### Computed bulk modulus, longitudinal speed of sound and elastic constant C33 for crystals of space group R3m

Below are vdW-DF-C09 values of bulk modulus, longitudinal speed of sound and elastic constant C33 for 8 crystals of space group R3m, all calculated with SIESTA.

```
crystal  bulk modulus (GPa)  longitudinal speed of sound (km/s)  C33 (GPa)
Al2PN                 110.8                                8.28        266
GaBP2                 108.8                                7.59        270
InBSbP                 73.6                                5.04        177
GaAlAs2                69.5                                5.29        139
CdPbSeS                64.5                                3.64        121
GaAlSb2                52.7                                4.38        103
Zn2AsI                 41.5                                3.39         56
BiSb                   39.5                                2.82         44
```

In most cases, the higher the elastic constant C33, the higher the bulk modulus. Exceptions exist. One is GaBP2, whose elastic constant C33 of 270 GPa is higher than the 266 GPa of Al2PN, while its bulk modulus of 108.8 GPa is lower than the 110.8 GPa of Al2PN. The mean bulk modulus is 97.7 GPa among the 3 crystals that contain phosphorus and 53.5 GPa among the rest. The highest bulk modulus in the table belongs to Al2PN (110.8 GPa), the lowest bulk modulus to BiSb (39.5 GPa).